Crystals of four elements: net spin moment per atom and volume per atom from calculation

The table below lists the net spin moment per atom and volume per atom of 13 crystals of four elements, all calculated with PBE+U in VASP 6.6.1.

| crystal | structure | net moment per atom (μB) | volume per atom (Å³) |
|---|---|---|---|
| CrCoCu2O4 | C2/m | 0.625 | 10.4 |
| Na2V3SeO8 | R-3m | 0.357 | 12.2 |
| Li4NiTeO6 | C2 | 0.167 | 9.4 |
| CrCo4SiO8 | C2 | 0.143 | 10.3 |
| Na3VS2O9 | P2_1/m | 0.133 | 12.8 |
| BaLiV2O6 | P4/mmm | 0.100 | 11.6 |
| MnTl3CoO8 | P2_1/m | 0.008 | 16.8 |
| NiMoO3F2 | Cmcm | 0.000 | 12.9 |
| Nb2Fe2Hg2O9 | P-3c1 | 0.000 | 14.1 |
| KFeAuF5 | Imma | 0.000 | 17.5 |
| BaV2B2O7 | Cmcm | 0.000 | 13.2 |
| CsScV2O7 | Pmc2_1 | 0.000 | 13.3 |
| CsCoNO4 | Pna2_1 | 0.000 | 14.8 |

A close match in volume per atom does not guarantee one in net spin moment per atom. CrCoCu2O4 (10.4 Å³) and CrCo4SiO8 (10.3 Å³) show this, with net spin moments per atom of 0.625 μB and 0.143 μB. In most rows, volume per atom and net spin moment per atom pull in opposite directions: a larger volume per atom usually comes with a smaller net spin moment per atom. One pair that goes against it is MnTl3CoO8 and NiMoO3F2. Although MnTl3CoO8 has the larger volume per atom, 16.8 Å³ compared with 12.9 Å³, its net spin moment per atom of 0.008 μB is larger than the 0.000 μB of NiMoO3F2.